Band gaps computed for crystals that contain nitrogen

For 10 crystals that contain nitrogen, band gaps were computed at the MS2 level with GPAW 26.7.0, as listed below. Structures were relaxed beforehand with r2SCAN. The column of mean atomic mass was taken from the formulas, not computed.

| crystal | structure | mean atomic mass (u) | band gap (eV) |
|---|---|---|---|
| HfPbN2 | P4/nmm | 103.4 | 0.620 |
| Ta2NbCN2 | Pm | 82.5 | 0.000 |
| ZrHfN2 | P4/mmm | 74.4 | 0.000 |
| TiPbN2 | P4/nmm | 70.8 | 0.311 |
| AlInAsN | P3m1 | 57.7 | 0.000 |
| Ga3AsN2 | P3m1 | 52.0 | 0.000 |
| RbNbN2 | R-3m | 51.6 | 1.045 |
| Al5BN6 | P3m1 | 19.1 | 4.622 |
| AlB2PN2 | P3m1 | 17.9 | 1.236 |
| NaNO3 | R-3c | 17.0 | 3.595 |

Crystals with a higher mean atomic mass mostly have a smaller band gap. Counterexample: HfPbN2, mean atomic mass 103.4 u, band gap 0.620 eV, against AlInAsN, mean atomic mass 57.7 u, band gap 0.000 eV. The mean atomic mass is higher for HfPbN2, the band gap larger.